Quantum ESPRESSO calculations at the PBE level provide the density of states near the Fermi level, band gap and formation energy listed here for 11 crystals that contain cadmium.

| crystal | structure | DOS within 0.2 eV of the Fermi level (states/eV per atom) | band gap (eV) | formation energy (eV/atom) |
|---|---|---|---|---|
| ZnCd2CuO4 | Pm | 0.4 | 0.000 | −0.89 |
| ZnCd2CuO4 | P3m1 | 0.5 | 0.000 | −0.87 |
| Mg2CdSn2S5 | I4/mmm | 0.1 | 0.000 | −0.79 |
| Cd2AsI | R-3m | 0.2 | 0.000 | −0.23 |
| LiCd2Ge | F-43m | 0.4 | 0.000 | −0.05 |
| Cd2AgAuSb2 | R3m | 0.3 | 0.000 | −0.05 |
| InCd2Ag4Sn | R-3m | 0.3 | 0.000 | 0.02 |
| CdSb4 | P2_1/c | 0.1 | 0.000 | 0.04 |
| Al5Cd | P2/m | 0.4 | 0.000 | 0.08 |
| Cd3Hg3P4 | P-42m | 0.3 | 0.000 | 0.30 |
| GaCd3N | Pm-3m | 0.6 | 0.000 | 0.49 |

There is no clear link between density of states near the Fermi level and formation energy among these crystals. The highest formation energy in the table belongs to GaCd3N (0.49 eV/atom), the lowest to ZnCd2CuO4 (Pm) (−0.89 eV/atom).